### Table of volume per atom, formation energy and maximum atomic spin moment for crystals that contain rhodium

For 13 crystals that contain rhodium, the volume per atom, formation energy and maximum atomic spin moment were calculated with PBE+U using VASP and are given below.

| crystal | structure | volume per atom (Å³) | formation energy (eV/atom) | max. spin moment of an atom (μB) |
|---|---|---|---|---|
| BaFeRhO4 | Pmmn | 14.5 | -1.945 | 4.3 |
| Eu3Y7Cd3Rh | P6_3/mmc | 30.1 | -0.265 | 6.8 |
| VRh2O6 | P4_2/mnm | 10.5 | -1.683 | 1.1 |
| Gd2Rh4IrB4 | Fmmm | 13.9 | -0.711 | 7.0 |
| GdRhB2 | Pnma | 12.9 | -0.647 | 6.9 |
| V2RhMoO8 | C2/m | 12.4 | -1.966 | 1.7 |
| Ba3VRh2O9 | P6_3/mmc | 13.4 | -2.381 | 0.3 |
| Gd2Rh5C4 | Fmmm | 13.4 | 0.078 | 7.0 |
| GdRh2IrGe2 | Imma | 17.3 | -0.746 | 6.9 |
| Eu3Rh9Ge2Pb3 | P-62m | 18.9 | -0.361 | 6.7 |
| Gd2Rh12Sb7 | P-3 | 18.6 | -0.545 | 6.9 |
| Eu4Ga16Rh3 | P4/mmm | 19.6 | -0.500 | 6.7 |
| Eu2Y2Rh9Ge5 | R-3m | 17.7 | -0.794 | 6.7 |

The maximum atomic spin moment and the formation energy tend to rise together: a larger maximum atomic spin moment usually comes with a higher formation energy. Gd2Rh4IrB4 and Eu3Y7Cd3Rh run against this tendency. The maximum atomic spin moment is 7.0 μB for Gd2Rh4IrB4 and 6.8 μB for Eu3Y7Cd3Rh, but the formation energy of Gd2Rh4IrB4, -0.711 eV/atom, is lower than that of Eu3Y7Cd3Rh, -0.265 eV/atom. Averaged over the 3 crystals that contain vanadium, the maximum atomic spin moment is 1.0 μB, compared with 6.6 μB for the rest.